### Calculated density and volume per atom of crystals that contain bismuth

VASP calculations with PBE provided the density and volume per atom of the 9 crystals that contain bismuth in the table. The mean atomic mass is not a result of the calculations. It follows from the chemical formula.

```json
[
  {"crystal": "Na4Bi", "structure": "Im-3m", "density (g/cm³)": 2.45, "mean atomic mass (u)": 60, "volume per atom (Å³)": 40.73},
  {"crystal": "B3Bi2Br", "structure": "R3m", "density (g/cm³)": 6.41, "mean atomic mass (u)": 88, "volume per atom (Å³)": 22.91},
  {"crystal": "BiSbP2", "structure": "P-1", "density (g/cm³)": 5.52, "mean atomic mass (u)": 98, "volume per atom (Å³)": 29.53},
  {"crystal": "Bi2Te2O3", "structure": "P1", "density (g/cm³)": 6.61, "mean atomic mass (u)": 103, "volume per atom (Å³)": 25.89},
  {"crystal": "BiH", "structure": "I4/mmm", "density (g/cm³)": 10.01, "mean atomic mass (u)": 105, "volume per atom (Å³)": 17.42},
  {"crystal": "InBiSe4", "structure": "F-43m", "density (g/cm³)": 7.15, "mean atomic mass (u)": 107, "volume per atom (Å³)": 24.76},
  {"crystal": "BBi", "structure": "rock salt", "density (g/cm³)": 9.94, "mean atomic mass (u)": 110, "volume per atom (Å³)": 18.36},
  {"crystal": "Bi2Te2O", "structure": "I4/mmm", "density (g/cm³)": 6.99, "mean atomic mass (u)": 138, "volume per atom (Å³)": 32.74},
  {"crystal": "BiTe", "structure": "P6_3/mmc", "density (g/cm³)": 6.58, "mean atomic mass (u)": 168, "volume per atom (Å³)": 42.50}
]
```

The largest and smallest values of the volume per atom are those of BiTe (42.50 Å³) and BiH (17.42 Å³). Crystals with a higher density generally have a smaller volume per atom. Contrary to this tendency, the volume per atom of Bi2Te2O (32.74 Å³) is larger than that of B3Bi2Br (22.91 Å³), even though the density of Bi2Te2O (6.99 g/cm³) is higher than that of B3Bi2Br (6.41 g/cm³). B3Bi2Br has the smaller volume per atom, yet Bi2Te2O is denser. The reason is the heavier average atom of Bi2Te2O, 138 u as against 88 u. Bi2Te2O3 and BiTe have nearly the same density (6.61 g/cm³ and 6.58 g/cm³) but clearly different values of volume per atom (25.89 Å³ and 42.50 Å³).